Table of Poisson's ratio, Young's modulus and density of states near the Fermi level for 9 crystals with the Heusler structure. The calculations were done in GPAW 26.7.0 with LDA.

| crystal | Poisson's ratio | Young's modulus (GPa) | DOS within 0.2 eV of the Fermi level (states/eV per atom) |
|---|---|---|---|
| TiTaMo2 | 0.3941 | 143.1 | 1.1 |
| TiAlNi2 | 0.3333 | 196.5 | 0.8 |
| TiGaNi2 | 0.3670 | 163.9 | 0.8 |
| ScNi2Sn | 0.3300 | 161.2 | 0.6 |
| ScPd2Sn | 0.3924 | 99.8 | 0.5 |
| HfZnCu2 | 0.3613 | 135.0 | 0.3 |
| HfAlCu2 | 0.3398 | 153.9 | 0.3 |
| MgZnAg2 | 0.3700 | 81.8 | 0.3 |
| Cd2AgAu | 0.4272 | 54.9 | 0.2 |

- Of all crystals in the table, TiTaMo2 has the highest density of states near the Fermi level (1.1 states/eV per atom) and Cd2AgAu the lowest density of states near the Fermi level (0.2 states/eV per atom).
- Roughly speaking, density of states near the Fermi level follows Young's modulus: a higher Young's modulus mostly goes with a higher density of states near the Fermi level.
- ScNi2Sn and TiTaMo2 don't fit this. The Young's modulus of ScNi2Sn is higher (161.2 GPa vs. 143.1 GPa), but its density of states near the Fermi level of 0.6 states/eV per atom is lower than the 1.1 states/eV per atom of TiTaMo2.